Point defects in crystals that contain aluminium: calculated density of states near the Fermi level and change in volume per atom

We calculated the density of states near the Fermi level and change in volume per atom of 13 point defects in crystals that contain aluminium with PBEsol, using GPAW 26.7.0, and collect the results in the table below.

| crystal | crystal structure | defect | DOS within 0.4 eV of the Fermi level (states/eV per atom) | change in volume (%) |
|---|---|---|---|---|
| AlWMo2 | Heusler | 12.5% Hg | 0.822 | 1.0 |
| AlCoAg | P3m1 | Pb-doped, cell of 27 atoms | 0.786 | 3.0 |
| AlW3C2 | P6_3/mmc | 16.7% Cr | 0.669 | -2.8 |
| TiAl3NiPt | Amm2 | 25% Mg | 0.521 | 0.6 |
| SrAl2 | cubic Laves | 6.25% Ba | 0.505 | 0.5 |
| Al4Co2NiAg | Pmmm | 25% Au | 0.451 | 4.8 |
| Ti4AlGaC2 | P-6m2 | Si-doped, cell of 32 atoms | 0.429 | 3.3 |
| Al2GaAs3 | Immm | 25% Si | 0.400 | -0.8 |
| AlAg | R-3m | Au-doped, cell of 32 atoms | 0.338 | 0.1 |
| AlGaAu | I-4m2 | 25% Ag, +4.5% biaxial strain in the (001) plane | 0.317 | 0.0 |
| Al5CuAg4 | P-6m2 | 25% Cd | 0.295 | 3.9 |
| Li3Al2 | R-3m | Cd-doped, +1% biaxial strain in the (0001) plane, cell of 35 atoms | 0.210 | -0.2 |
| Al3Pt2 | P-3m1 | In-doped, cell of 45 atoms | 0.199 | 1.1 |

The density of states near the Fermi level ranges from 0.199 states/eV per atom for In-doped Al3Pt2 to 0.822 states/eV per atom for AlWMo2 with 12.5% Hg. No systematic correlation between the density of states near the Fermi level and the change in volume per atom is apparent in these data.